Below are density of states near the Fermi level, volume per atom and elastic constant C44 for 7 crystals of space group Fm-3m, as obtained from calculations with r2SCAN in GPAW.

| crystal | DOS within 0.2 eV of the Fermi level (states/eV per atom) | volume per atom (Å³) | C44 (GPa) |
|---|---|---|---|
| Li3Pb | 0.3 | 18.636 | 34.0 |
| Ag3Sn | 0.2 | 19.040 | 43.3 |
| LiAg7 | 0.3 | 17.024 | 50.0 |
| AlAg3 | 0.3 | 16.749 | 54.0 |
| LiPd7 | 1.4 | 14.706 | 67.7 |
| Zn6Mo | 0.6 | 15.826 | 74.9 |
| AlCu3 | 0.3 | 12.142 | 118.3 |

- AlCu3 has the highest elastic constant C44, at 118.3 GPa. Li3Pb has the lowest, at 34.0 GPa.
- Crystals with a larger volume per atom tend to have a lower elastic constant C44.
- Ag3Sn and Li3Pb do not follow this tendency. Ag3Sn has the larger volume per atom (19.040 Å³ against 18.636 Å³), but its elastic constant C44 is higher (43.3 GPa against 34.0 GPa).